Below are 13 films that contain hafnium with their work function and mean nearest-neighbour distance. We computed them with PBEsol, using the unnamed code.

| crystal | crystal structure | film | work function (eV) | mean nearest-neighbour distance (Å) |
|---|---|---|---|---|
| HfVN2(11-20) | P-6m2 | 7.1 Å | 2.92 | 1.9919 |
| HfTi4N4(001) | I4/m | 8.4 Å | 2.92 | 2.0380 |
| Zr13Hf2O10(10-11) | – | 12 Å, Hf at the surface | 3.09 | 2.1787 |
| Hf3N2(11-20) | R-3m | 6.4 Å | 3.25 | 2.1229 |
| HfTi3N4(010) | C2/m | 4.6 Å | 3.32 | 2.0508 |
| HfTiCN(11-20) | R-3m | 4.7 Å | 3.58 | 2.1282 |
| Hf2V2CN3(010) | C2/m | 7.7 Å | 3.72 | 2.0049 |
| HfMoN2(11-20) | P-6m2 | 4.5 Å | 3.74 | 2.0328 |
| Hf2In5(100) | P4/mbm | 15.3 Å | 3.86 | 2.9686 |
| Hf5N4(10-11) | R-3m | 11.0 Å | 3.95 | 2.1645 |
| Hf2Au(110) | I4/mmm | 4.5 Å | 4.02 | 2.7605 |
| HfTiSi2Ge2(110) | F222 | 10.7 Å | 4.10 | 2.5597 |
| Hf2InPt2Sb(110) | I-42d | 8.9 Å | 4.27 | 2.6701 |

The mean nearest-neighbour distance and the work function mostly go together: a larger mean nearest-neighbour distance usually means a larger work function. Zr13Hf2O10(10-11) is an exception. Its mean nearest-neighbour distance is larger than that of HfMoN2(11-20) (2.1787 Å against 2.0328 Å), but its work function is smaller (3.09 eV against 3.74 eV).